### Table of minimum direct gap and volume per atom for crystals of space group P3m1

The table below holds the minimum direct gap and volume per atom of 10 crystals of space group P3m1. All values were calculated with PBEsol in VASP 6.6.1.

\begin{tabular}{lrr}
\hline
crystal & minimum direct gap (eV) & volume per atom (Å³) \\
\hline
Al3BN4 & 4.32 & 9.373 \\
ScGaBN3 & 2.72 & 10.445 \\
YScAl2In2N6 & 1.88 & 11.218 \\
YGa3N4 & 1.60 & 12.857 \\
AlGaBAs3 & 0.24 & 19.700 \\
Si15Ge & 0.86 & 20.193 \\
MgBeHg2S4 & 0.20 & 21.807 \\
SiGe5 & 0.32 & 22.240 \\
MgZn2Se3 & 1.43 & 23.617 \\
Al3GaSb4 & 0.42 & 29.139 \\
\hline
\end{tabular}

On the whole, the volume per atom falls as the minimum direct gap rises, though not in every case. A counterexample is MgZn2Se3, whose minimum direct gap of 1.43 eV is larger than the 0.24 eV of AlGaBAs3, while its volume per atom, 23.617 Å³, is larger than the 19.700 Å³ found for AlGaBAs3. In the table, the largest volume per atom belongs to Al3GaSb4 (29.139 Å³) and the smallest volume per atom to Al3BN4 (9.373 Å³). Such calculations leave open whether each crystal here can actually be made, and a few are known only on paper.